**Crystals of four elements: band gap and effective electron mass**

This table holds calculated band gap and effective electron mass of 10 crystals of four elements. Method: PBEsol, program: CP2K 2026.2. Before these calculations, each structure was relaxed with r2SCAN. The mean atomic mass follows directly from the composition and was not calculated.

```
crystal	structure	band gap (eV)	electron mass (mₑ)	mean atomic mass (u)
K2SnPbO4	P-6m2	1.0	0.57	58.51
HfGe4SnO8	P2/m	1.4	0.61	51.12
ZrAl2PbO6	R32	2.0	1.27	44.84
ZrSiGe2O6	Amm2	2.5	0.47	36.06
LaAl2BiO6	P4/mmm	2.8	0.37	49.78
Ba2ZrHfO6	P4/mmm	3.2	0.46	64.04
Sr3ZrHfO7	I4mm	3.2	0.50	53.71
LaMgScO4	Aem2	3.3	0.97	38.88
KLaHfO4	P4/nmm	3.6	0.89	60.07
Sr2TaInO6	I4/m	4.1	0.55	56.70
```

Between the mean atomic mass and the band gap of these crystals no clear connection appears. The band gap is largest for Sr2TaInO6, at 4.1 eV, and smallest for K2SnPbO4, at 1.0 eV.